Listed below are 7 crystals of space group Pa-3 with their Poisson's ratio and band gap. All values were computed with r2SCAN using GPAW 26.7.0.

```
crystal  Poisson's ratio  band gap (eV)
PtTe2              0.369           0.00
PdTe2              0.365           0.00
PdAs2              0.277           0.00
PdP2               0.233           0.19
PtAs2              0.231           0.35
GaP                0.203           0.54
PtP2               0.220           1.27
```

The table shows a broad inverse relation between Poisson's ratio and band gap: a higher Poisson's ratio usually accompanies a smaller band gap. An exception is PtP2: its Poisson's ratio is higher than that of GaP (0.220 against 0.203), yet its band gap is larger (1.27 eV against 0.54 eV). Of the crystals listed, PtTe2 has the highest Poisson's ratio (0.369) and GaP the lowest (0.203).